**Densities of states near the Fermi level of crystals of space group Cmmm**

This table holds densities of states near the Fermi level for 6 crystals of space group Cmmm. The values come from MN12-SX calculations run in VASP. All structures used here come from a prior relaxation with r2SCAN. The mean atomic mass is fixed by the chemical formula rather than computed.

\begin{tabular}{lrr}
\hline
crystal & mean atomic mass (u) & DOS within 0.2 eV of the Fermi level (states/eV per atom) \\
\hline
Al3Au5 & 133.2 & 0.18 \\
Al3Pt5 & 132.0 & 0.23 \\
Al3Rh5 & 74.4 & 0.27 \\
Hf4CN & 123.3 & 0.33 \\
Al3Ir5 & 130.3 & 0.34 \\
Zr4CN & 65.2 & 0.42 \\
\hline
\end{tabular}

Zr4CN tops the table in density of states near the Fermi level with 0.42 states/eV per atom, while Al3Au5 comes last with 0.18 states/eV per atom. In most pairs, the crystal with the higher mean atomic mass has the lower density of states near the Fermi level. Compare Al3Ir5 with Al3Rh5. With 130.3 u, Al3Ir5 has a higher mean atomic mass than Al3Rh5 (74.4 u), and still its density of states near the Fermi level of 0.34 states/eV per atom is higher than that of Al3Rh5, which is 0.27 states/eV per atom. Al3Pt5 and Al3Ir5 have nearly the same mean atomic mass (132.0 u and 130.3 u) but clearly different densities of states near the Fermi level: 0.23 states/eV per atom and 0.34 states/eV per atom.